**Calculated elastic constant C11, lattice parameter a and elastic constant C12 for crystals of space group P-43m that contain tellurium**

For 9 crystals of space group P-43m that contain tellurium, the elastic constant C11, lattice parameter a and elastic constant C12 were calculated with Stillinger-Weber using LAMMPS, and the results are given below.

| crystal | C11 (GPa) | a (Å) | C12 (GPa) |
|---|---|---|---|
| Cd3HgTe4 | 61.57 | 6.474 | 33.0 |
| CdHg3Te4 | 58.21 | 6.465 | 34.5 |
| ZnCd3Te4 | 66.86 | 6.384 | 34.8 |
| Cd4Te3Se | 68.23 | 6.371 | 33.5 |
| Hg4Te3Se | 59.55 | 6.366 | 36.8 |
| Zn3CdTe4 | 76.50 | 6.192 | 42.1 |
| Hg4TeSe3 | 66.40 | 6.178 | 40.3 |
| Zn4Te3Se | 91.38 | 5.992 | 50.8 |
| Zn4TeSe3 | 106.36 | 5.793 | 55.1 |

The elastic constant C12 and the lattice parameter a tend to move in opposite directions: a higher elastic constant C12 usually goes with a smaller lattice parameter a. CdHg3Te4 and Cd4Te3Se break the pattern. The elastic constant C12 is 34.5 GPa for CdHg3Te4 and 33.5 GPa for Cd4Te3Se, yet the lattice parameter a of CdHg3Te4, 6.465 Å, is larger than the 6.371 Å of Cd4Te3Se. For Zn4Te3Se 5.992 Å, Cd4Te3Se 6.371 Å, Hg4Te3Se 6.366 Å, one element goes down its group from crystal to crystal, yet the lattice parameter a rises at some steps and falls at others.